# Elastic constant C33, elastic constant C11 and elastic constant C13 of crystals that contain magnesium

The following table contains calculated elastic constant C33, elastic constant C11 and elastic constant C13 for 12 crystals that contain magnesium. The calculations used CHGNet 0.3.0 as implemented in the chgnet package.

| crystal | structure | C33 (GPa) | C11 (GPa) | C13 (GPa) |
|---|---|---|---|---|
| Mg2TaMoO6 | R3 | 172.8 | 187.55 | 92 |
| MgZn4CdO6 | P3m1 | 164.6 | 145.21 | 81 |
| MgCd2CoO4 | R3m | 160.4 | 119.74 | 67 |
| MgMoPb2O6 | I4/m | 155.1 | 149.72 | 88 |
| MgCo2O3 | P3m1 | 150.1 | 137.56 | 70 |
| MgCd2HgO4 | R3m | 130.9 | 113.59 | 75 |
| MgCdCo4O6 | P3m1 | 126.2 | 122.72 | 82 |
| MgBe2As2 | P-3m1 | 119.3 | 116.49 | 71 |
| Mg5CoO6 | P3m1 | 111.5 | 153.67 | 81 |
| MgCuO2 | P3m1 | 95.7 | 147.05 | 88 |
| Mg3WPb3Sb2O14 | P321 | 89.0 | 87.92 | 49 |
| Mg2Cd3Se5 | I-4m2 | 57.7 | 57.83 | 46 |

The elastic constant C11 and the elastic constant C13 tend to increase together across the table. MgCd2CoO4 departs from this tendency: its elastic constant C11 is higher than that of MgCd2HgO4 (119.74 GPa against 113.59 GPa), yet its elastic constant C13 is lower (67 GPa against 75 GPa). Mg5CoO6 and MgCuO2 also run counter to the tendency. Although Mg5CoO6 has the higher elastic constant C11, at 153.67 GPa compared with 147.05 GPa, its elastic constant C13 of 81 GPa is lower than the 88 GPa of MgCuO2.